Formation energy and density of states near the Fermi level for a set of crystals that contain selenium

The values below are calculated, not measured. They give the formation energy and density of states near the Fermi level of 13 crystals that contain selenium, from PBE+D3(BJ) runs in VASP 6.6.1. Unlike the other columns, the mean atomic mass follows directly from the formula.

```
crystal     structure  formation energy (eV/atom)  DOS within 0.2 eV of the Fermi level (states/eV per atom)  mean atomic mass (u)
CaSe3N            R-3                     -0.3021                                                       0.17                    58
TaSnSe4          P2/m                     -0.5390                                                       0.42                   103
VSnSeS3            Cm                     -0.5811                                                       0.49                    57
HfPdTe2Se2         Pm                     -0.6228                                                       0.33                   116
NbTeSe          P-3m1                     -0.6274                                                       1.00                   100
TiVTe2Se2          Pm                     -0.6999                                                       0.55                    85
TiSnSe3S           Pm                     -0.7318                                                       0.27                    73
Ta2Se3S          P3m1                     -0.8772                                                       0.77                   105
HfTeSe          P-6m2                     -0.8999                                                       0.35                   128
V2SeS3           P3m1                     -0.9035                                                       0.47                    46
LaVSe4           P2/m                     -0.9456                                                       0.64                    84
NbSeS            P3m1                     -1.0004                                                       0.57                    68
HfTiSe4         P-3m1                     -1.2084                                                       0.20                    90
```

We see no clear link between the formation energy and the density of states near the Fermi level in these data. The density of states near the Fermi level averages 0.29 states/eV per atom over the 3 crystals that contain hafnium. Over the other crystals it averages 0.54 states/eV per atom.